**Table of minimum direct gap and volume per atom for crystals that contain calcium**

Here we look at 10 crystals that contain calcium. The table shows their minimum direct gap and volume per atom. We calculated these values with r2SCAN, using GPAW. The mean atomic mass was not computed by the program. It is simply worked out from the formula.

| crystal | structure | minimum direct gap (eV) | mean atomic mass (u) | volume per atom (Å³) |
|---|---|---|---|---|
| CaV2O6 | Fm-3m | 0.199 | 26.44 | 11.3 |
| Ca2AuN | R3m | 0.971 | 72.78 | 20.3 |
| Ca2ZnN2 | I4/mmm | 1.351 | 34.71 | 16.0 |
| Ca2ZnP2 | I4/mmm | 1.502 | 41.50 | 26.0 |
| CaTiSO2 | P4/mmm | 1.620 | 30.40 | 14.8 |
| CaTiAl2O6 | R32 | 2.524 | 23.79 | 9.7 |
| CaAl2S4 | spinel | 3.050 | 31.75 | 21.1 |
| Ca2MgWO6 | Fm-3m | 3.328 | 38.43 | 11.8 |
| CaBr2 | fluorite | 4.350 | 66.63 | 30.3 |
| CaF2 | fluorite | 8.279 | 26.02 | 13.4 |

Which crystal has the largest minimum direct gap? The answer is CaF2, with 8.279 eV. The smallest minimum direct gap is found for CaV2O6, with 0.199 eV. Does the minimum direct gap depend on the mean atomic mass here? The table gives no clear sign of it. The mean atomic mass hardly differs between CaV2O6 (26.44 u) and CaF2 (26.02 u). The minimum direct gap differs clearly: 0.199 eV for CaV2O6, 8.279 eV for CaF2.